We calculated the volume per atom and density of 15 crystals of space group P-62m with PBE in VASP, and the table summarizes the results. The mean atomic mass in the table is not a result of the calculations. It follows directly from the formula.

```
crystal   volume per atom (Å³)  mean atomic mass (u)  density (g/cm³)
InSe5                    23.85                  84.9             5.91
Si5O                     16.49                  26.1             2.62
Li2S3                    16.20                  22.0             2.26
Si5Se                    22.88                  36.6             2.65
ZrAl3B3N                 12.33                  27.3             3.68
Si5F                     14.30                  26.6             3.08
Na3GeBH2                 22.43                  22.1             1.63
Si5S                     15.06                  28.7             3.17
Nb3B5                    10.17                  41.6             6.79
Al2GaN3                  15.49                  27.6             2.96
Co2W                     12.38                 100.6            13.49
NaCl                     23.67                  29.2             2.05
ScB2N3                    9.31                  18.1             3.23
TaH5                      5.71                  31.0             9.02
Mg7Se                    23.49                  31.1             2.20
```

The volume per atom and the density tend to move in opposite directions here: a larger volume per atom usually comes with a lower density. InSe5 and Li2S3 go against this trend. InSe5 has the larger volume per atom of the two (23.85 Å³ against 16.20 Å³), yet its density (5.91 g/cm³) is higher than that of Li2S3 (2.26 g/cm³).

At first sight it may seem odd that InSe5 is denser than Li2S3 although it has the larger volume per atom. The explanation is that its atoms are heavier on average, 84.9 u against 22.0 u, and density is the mean atomic mass divided by the volume per atom. Another exception is found for Co2W and ScB2N3. With 12.38 Å³, Co2W has a larger volume per atom than ScB2N3 with 9.31 Å³, while the density of Co2W (13.49 g/cm³) is higher than that of ScB2N3 (3.23 g/cm³). Comparing Co2W with ScB2N3, the heavier atoms of Co2W (100.6 u on average, against 18.1 u) explain why it is denser despite its larger volume per atom. Although the volume per atom of ZrAl3B3N (12.33 Å³) is close to that of Co2W (12.38 Å³), their densities differ clearly, at 3.68 g/cm³ and 13.49 g/cm³. If we separate out the 3 crystals that contain selenium, their mean volume per atom comes to 23.41 Å³, against 14.46 Å³ for the rest. Take the series Si5O 16.49 Å³, Si5S 15.06 Å³, Si5Se 22.88 Å³. Only one element is exchanged, going down its group, yet the volume per atom goes up at some steps and down at others.